This entry covers 12 films with (100) faces. Their surface energy, minimum direct gap and mean nearest-neighbour distance come from PBEsol calculations run in VASP 6.6.1.

```
crystal         crystal structure    film  surface energy (J/m²)  minimum direct gap (eV)  mean nearest-neighbour distance (Å)
CoSbS(100)                 Pmn2_1   3.6 Å                  0.901                     0.27                                2.238
BaSrHf2O6(100)              I-42m  11.6 Å                  1.322                     3.79                                2.127
ScTaO4(100)                 I-4m2   7.8 Å                  0.828                     3.71                                1.940
AlGaO3(100)                  C2/m   5.9 Å                  0.524                     3.22                                1.812
Ga3Sb2As(100)               I-4m2   4.2 Å                  0.491                     0.74                                2.514
GaIn2P3(100)                 Imm2   8.1 Å                  0.705                     1.34                                2.405
MgZn2S3(100)                I-4m2   3.8 Å                  0.457                     2.96                                2.261
HfGeO4(100)                 I-4m2   7.7 Å                  0.974                     3.06                                1.866
K5Sr2Bi3(100)              I4/mmm   5.7 Å                  0.267                     0.43                                3.446
GeSnO4(100)                Pmn2_1   9.2 Å                  1.711                     0.49                                1.893
AlGa4P5(100)                I-4m2   5.8 Å                  0.959                     0.66                                2.337
MgSiN2(100)                Pna2_1   5.3 Å                  1.873                     2.41                                1.745
```

The surface energy ranges from 0.267 J/m² for K5Sr2Bi3(100) up to 1.873 J/m² for MgSiN2(100). The mean nearest-neighbour distance mostly falls as the surface energy rises. BaSrHf2O6(100) does not fit this tendency. Its surface energy is higher than that of AlGaO3(100) (1.322 J/m² against 0.524 J/m²), yet its mean nearest-neighbour distance is larger (2.127 Å against 1.812 Å). Likewise, GaIn2P3(100) does not follow the pattern relative to MgZn2S3(100). Its surface energy is higher (0.705 J/m², compared with 0.457 J/m² for MgZn2S3(100)), and yet its mean nearest-neighbour distance of 2.405 Å is larger than the value of 2.261 Å for MgZn2S3(100).